Density, lattice parameter b and minimum direct gap for a set of crystals of space group Pmm2 that contain bromine

In this example we computed the density, lattice parameter b and minimum direct gap of 7 crystals of space group Pmm2 that contain bromine. Every calculation used r2SCAN and was run in the unnamed code.

\begin{tabular}{lrrr}
\hline
crystal & density (g/cm³) & b (Å) & minimum direct gap (eV) \\
\hline
Cs2Ba2Br3Cl3 & 3.21 & 8.7205 & 4.847 \\
Cs2Pb2Br3Cl3 & 4.34 & 8.1759 & 2.228 \\
Cs2Sn2Br3Cl3 & 3.74 & 8.1408 & 1.137 \\
Cs2Ca2Br3Cl3 & 3.34 & 7.8593 & 5.435 \\
Cs2Cd2Br3Cl3 & 4.40 & 7.6368 & 1.738 \\
Cs2Pb2IBr2Cl3 & 4.38 & 6.1734 & 1.971 \\
SrHgPBr & 5.37 & 6.0677 & 1.147 \\
\hline
\end{tabular}

As a rule, a larger lattice parameter b went along with a lower density in this table. The rule was a tendency, and it had exceptions. The trend breaks for Cs2Pb2Br3Cl3 and Cs2Ca2Br3Cl3. Although the lattice parameter b of Cs2Pb2Br3Cl3 is larger (8.1759 Å, compared with 7.8593 Å for Cs2Ca2Br3Cl3), the density of Cs2Pb2Br3Cl3 is higher (4.34 g/cm³, compared with 3.34 g/cm³). We compared Cs2Pb2IBr2Cl3 and SrHgPBr, which had nearly the same lattice parameter b: 6.1734 Å and 6.0677 Å. Their density came out clearly different, at 4.38 g/cm³ and 5.37 g/cm³. The largest lattice parameter b in the table belonged to Cs2Ba2Br3Cl3, with 8.7205 Å, and the smallest to SrHgPBr, with 6.0677 Å. Calculations like these did not tell us whether all of these crystals can actually be made. Some of them exist only on paper.